**Films with (001) faces: work function and density of states near the Fermi level**

The table below lists work function and density of states near the Fermi level for 18 films with (001) faces. All values were calculated at the LDA level with VASP 6.6.1. The crystal structures had been relaxed with PBE before these calculations.

\begin{tabular}{lrrrr}
\hline
crystal & crystal structure & film & work function (eV) & DOS within 0.2 eV of the Fermi level (states/eV per atom) \\
\hline
TiW2(001) & C2/m & 9.0 Å & 3.523 & 1.01 \\
TiSi2(001) & Fddd & 10.7 Å & 3.931 & 0.60 \\
Mo(001) & bcc & 7.9 Å & 4.262 & 1.42 \\
SrMnPbO4(001) & – & 12 Å, Pb at the surface & 4.384 & 0.17 \\
Ta2VC3(001) & Immm & 18.6 Å & 4.413 & 0.54 \\
W(001) & bcc & 8.0 Å & 4.443 & 1.22 \\
ZrSi2(001) & Cmcm & 9.2 Å & 4.539 & 0.38 \\
Al2Co(001) & P2/m & 12.7 Å & 4.608 & 0.60 \\
Pd2SiGe(001) & P2\_1/m & 6.3 Å & 4.613 & 0.60 \\
Ta2NbGe6(001) & C222 & 6.8 Å & 4.639 & 0.96 \\
PdGe(001) & Pnma & 6.3 Å & 4.655 & 0.52 \\
AlCo(001) & P2\_13 & 6.9 Å & 4.689 & 1.19 \\
FeGe(001) & P2\_13 & 9.3 Å & 4.698 & 1.05 \\
Ag(001) & fcc & 6.2 Å & 4.734 & 0.36 \\
Cu2Sb(001) & P4/nmm & 18.5 Å & 4.750 & 0.34 \\
InAs(001) & rock salt & 17.3 Å & 4.827 & 0.61 \\
FeB(001) & Pnma & 8.0 Å & 5.072 & 0.76 \\
YB12(001) & Fm-3m & 11.2 Å & 5.486 & 0.17 \\
\hline
\end{tabular}

Within this set, the work function does not follow the density of states near the Fermi level in any evident way.